# Crystals of space group Amm2: bulk modulus and maximum zone-centre phonon frequency without LO shift

For 8 crystals of space group Amm2 we computed the bulk modulus and maximum zone-centre phonon frequency without LO shift with PET-MAD-S 1.6 in UPET 0.3.1, and the results are collected in the table.

```
crystal,bulk modulus (GPa),"max. phonon at Γ, no LO shift (cm⁻¹)"
AlB3SbP3,118.4,693
W3Mo3B2P2,273.7,641
Ta2Nb3C2N3,258.7,604
ZrTi2WSi8,140.1,459
HfTiSi4,130.4,459
GaIn3Sb3N,54.1,456
MgCd2HgTe4,37.7,251
Pt3Ru7,284.0,238
```

We looked for a trend between the maximum zone-centre phonon frequency without LO shift and the bulk modulus here and found none worth stating. Among these crystals, Pt3Ru7 has the lowest maximum zone-centre phonon frequency without LO shift, 238 cm⁻¹, while AlB3SbP3 has the highest maximum zone-centre phonon frequency without LO shift, 693 cm⁻¹.